For 8 crystals of two elements, the heat capacity at 300 K, Grüneisen parameter, elastic constant C12 and entropy at 298 K were calculated with LDA using Quantum ESPRESSO, and the results are collected below.

| crystal | structure | isobaric heat capacity at 300 K (J/(K·mol of atoms)) | Grüneisen parameter at 300 K | C12 (GPa) | entropy at 298 K (J/(K·mol of atoms)) |
|---|---|---|---|---|---|
| AlN | wurtzite | 15.0 | 0.722 | 144.92 | 10.1 |
| BeTe | zinc blende | 20.4 | 0.859 | 43.24 | 25.9 |
| ZnO | rock salt | 21.8 | 2.082 | 169.55 | 23.2 |
| CaF2 | fluorite | 22.0 | 1.707 | 59.53 | 21.6 |
| HgF2 | fluorite | 23.8 | 2.461 | 94.00 | 32.5 |
| LiCl | rock salt | 24.0 | 1.804 | 23.17 | 27.4 |
| LiBr | rock salt | 24.9 | 1.875 | 18.96 | 34.6 |
| LiI | rock salt | 25.6 | 2.010 | 14.22 | 40.1 |

In most cases, the higher the elastic constant C12, the lower the heat capacity at 300 K. Compared with BeTe, HgF2 has a higher elastic constant C12 (94.00 GPa versus 43.24 GPa) and yet a higher heat capacity at 300 K (23.8 J/(K·mol of atoms) versus 20.4 J/(K·mol of atoms)). Going down the group, the elastic constant C12 falls at each step: LiCl 23.17 GPa, LiBr 18.96 GPa, LiI 14.22 GPa.